## Calculated transverse speed of sound and Poisson's ratio for crystals of space group Pmmm that contain cobalt

I ran MEAM calculations in LAMMPS for 12 crystals of space group Pmmm that contain cobalt and collected their transverse speed of sound and Poisson's ratio in the table below.

```
crystal	transverse speed of sound (km/s)	Poisson's ratio
Fe2CoNi5	3.3	0.29
MnFe2Co2Ni7	3.2	0.30
Fe2Co3Ni3	3.3	0.31
Mn3Fe9Co4	3.1	0.32
Mn2CoNi5	2.9	0.32
Mn3Co2Ni7	2.9	0.32
MnCoNi2	2.9	0.32
MnFe2Co	3.0	0.33
MnCo3	2.9	0.33
CoCu3	2.6	0.34
Mn2CoNi	2.7	0.34
Mn2Fe3Co3	2.8	0.35
```

Crystals with a higher Poisson's ratio tend to have a lower transverse speed of sound, though not in every case. I find that MnFe2Co and Mn2CoNi5 break the tendency. MnFe2Co has the higher Poisson's ratio (0.33 to 0.32), while its transverse speed of sound, 3.0 km/s, is higher than that of Mn2CoNi5, 2.9 km/s. Taking only the 6 crystals that contain iron, I get a mean transverse speed of sound of 3.1 km/s, compared with 2.8 km/s for all other entries.